# Crystals of space group R3m compared by minimum direct gaps

Here we compare 7 crystals of space group R3m by their minimum direct gaps. The values are not measured but calculated, with GLLB-SC in GPAW. All structures had first been relaxed with LDA, and the calculations were then done on them. The column for mean atomic mass is included for comparison. It is fixed by the formula rather than obtained from the calculations.

```
crystal     minimum direct gap (eV)  mean atomic mass (u)
MgHgSe2                        1.07                    96
GaAlSb2                        0.89                    85
Sn4Se3S5                       1.28                    73
MgHgS2                         1.91                    72
Zn3CdSe3S                      2.38                    72
BaSrCuBrO2                     5.12                    67
Si2GeN4                        4.71                    26
```

Crystals with a higher mean atomic mass mostly have a smaller minimum direct gap. The tendency has exceptions. One is MgHgSe2, which has a higher mean atomic mass than GaAlSb2 (96 u against 85 u) but a minimum direct gap of 1.07 eV, larger than the 0.89 eV of GaAlSb2.